This table holds calculated values of density and volume per atom for 9 crystals that contain sulfur. The calculations used PBE and were run in VASP 6.6.1. Unlike the other columns, the mean atomic mass comes from the formula and not from the calculations.

\begin{tabular}{lrrrr}
\hline
crystal & structure & mean atomic mass (u) & density (g/cm³) & volume per atom (Å³) \\
\hline
MgBe2SO2 & P3m1 & 18 & 2.26 & 13.01 \\
Sc4SiS2 & Cmmm & 39 & 3.17 & 20.37 \\
Mg3CdS2 & P6\_3/mmc & 42 & 3.39 & 20.36 \\
LiReS4 & I4/mmm & 54 & 4.81 & 18.48 \\
As4S & Pm-3m & 66 & 4.92 & 22.38 \\
ZrHfS3 & P4/mmm & 73 & 4.75 & 25.58 \\
Cd3SeS2 & P-4m2 & 80 & 4.49 & 29.58 \\
LaS & CsCl type & 85 & 6.21 & 22.85 \\
Hf3S5 & F-43m & 87 & 4.07 & 35.49 \\
\hline
\end{tabular}

The volume per atom is largest for Hf3S5 at 35.49 Å³ and smallest for MgBe2SO2 at 13.01 Å³. As the mean atomic mass grows, the volume per atom tends to grow with it, though not in every case. An exception appears between LiReS4 (mean atomic mass 54 u, volume per atom 18.48 Å³) and Sc4SiS2 (mean atomic mass 39 u, volume per atom 20.37 Å³). The mean atomic mass is higher for LiReS4, but its volume per atom is smaller.